Calculated gap between filled and empty levels and defect formation energy for point defects in crystals that contain indium

Table of gap between filled and empty levels and defect formation energy, calculated with r2SCAN in GPAW, covering 9 point defects in crystals that contain indium.

| crystal | crystal structure | defect | gap between filled and empty levels (eV) | defect formation energy (eV) |
|---|---|---|---|---|
| Ga2In2SbAs3 | Pm | Ga-on-As antisite (site 3 of 3), cell of 32 atoms | 0.00 | 1.8 |
| GaInAs2 | R3m | In-on-Ga antisite, cell of 28 atoms | 0.22 | 0.0 |
| AlInO3 | R3c | Al-on-In antisite, cell of 40 atoms | 3.29 | −3.0 |
| In2Se3 | P6_1 | Se vacancy (site 3 of 3), cell of 29 atoms | 1.52 | 0.4 |
| AlIn2N3 | P3m1 | O interstitial, cell of 25 atoms | 0.78 | −0.2 |
| Al3In2Sb3As2 | Cm | As-on-In antisite (next to 4 Sb), cell of 30 atoms | 0.77 | 1.5 |
| Ga2In3As5 | R3m | In-on-As antisite (site 5 of 5), cell of 30 atoms | 0.00 | 2.1 |
| In4AsP3 | I-42m | As vacancy, cell of 31 atoms | 0.00 | 3.1 |
| InAlSb2 | P-4m2 | Sb-on-Al antisite, cell of 32 atoms | 0.27 | 1.9 |

Mean gap between filled and empty levels: 0.20 eV for the 5 crystals that contain arsenic, 1.47 eV for the rest. In crystals whose defect formation energy is higher, the gap between filled and empty levels is mostly smaller. The trend fails for the As-on-In antisite in Al3In2Sb3As2 and the In-on-Ga antisite in GaInAs2. Although the defect formation energy of the As-on-In antisite in Al3In2Sb3As2 is higher (1.5 eV, against 0.0 eV), its gap between filled and empty levels is larger, at 0.77 eV against 0.22 eV.